**Effective electron mass and band gap of crystals of space group R3m that contain selenium**

For 14 crystals of space group R3m that contain selenium, we compute the effective electron mass and band gap with PBEsol, using VASP 6.6.1, and collect the results in the table below.

```
crystal      electron mass (mₑ)  band gap (eV)
Mg5Te4Se                  0.198           1.92
MgBe3Se2S2                0.383           1.66
Zn7Se2S5                  0.144           1.39
Mg4PbTe4Se                0.654           1.35
LiSbSeO                   0.375           1.27
Mg4Cd3Se3S4               0.167           1.20
Zn4CdSe3S2                0.109           1.19
TaCu3Te3Se                0.946           1.00
NaAsTeSe                  0.122           0.83
NaSbTeSe                  0.144           0.78
NaPTeSe                   0.131           0.65
LiAsSe2                   0.161           0.48
Be3HgSe2S2                0.183           0.44
MnCdTeSe                  0.792           0.31
```

The largest effective electron mass we find is that of TaCu3Te3Se, 0.946 mₑ, and the smallest effective electron mass is that of Zn4CdSe3S2, 0.109 mₑ. Sorting the crystals by band gap does not bring the effective electron mass into any clear order.

The calculations leave open whether each crystal can be made. Some of them are known only on paper.